**Results for crystals that contain silicon: density and volume per atom**

The table below lists the density and volume per atom of 10 crystals that contain silicon, calculated with CHGNet 0.3.0 in the chgnet package. Note the mean atomic mass column: it comes straight from the formula rather than from the calculations.

\begin{tabular}{lrrrr}
\hline
crystal & structure & density (g/cm³) & volume per atom (Å³) & mean atomic mass (u) \\
\hline
SiO2 & P6\_322 & 2.06 & 16.175 & 20.03 \\
Zr3SiO8 & C2/m & 5.04 & 11.802 & 35.81 \\
CoNi3Si8 & R-3m & 4.86 & 13.097 & 38.31 \\
Si6Sn & R3m & 3.03 & 22.468 & 41.03 \\
SiGe & P-3m1 & 3.80 & 22.022 & 50.36 \\
CrMoSi2 & P2\_1 & 6.32 & 13.417 & 51.03 \\
RuSi2 & fluorite & 5.53 & 15.752 & 52.41 \\
TbRhSi3 & I4mm & 6.73 & 17.073 & 69.22 \\
YPt2Si2 & P4/nmm & 10.23 & 17.381 & 107.05 \\
DyPt2Si2 & P4/nmm & 11.62 & 17.405 & 121.77 \\
\hline
\end{tabular}

The highest density here is that of DyPt2Si2, 11.62 g/cm³, and the lowest is found for SiO2, 2.06 g/cm³. If the crystals are compared in pairs, the one with the higher mean atomic mass usually also has the higher density.

Si6Sn and Zr3SiO8 go against this tendency. The mean atomic mass is higher for Si6Sn (41.03 u) than for Zr3SiO8 (35.81 u), whereas the density of Si6Sn, 3.03 g/cm³, is lower than that of Zr3SiO8, 5.04 g/cm³. Although the atoms of Si6Sn are heavier, it is the less dense of the two because they take up more room: a volume per atom of 22.468 Å³ against 11.802 Å³ for Zr3SiO8. Since density is the mean atomic mass divided by the volume per atom, this accounts for the difference.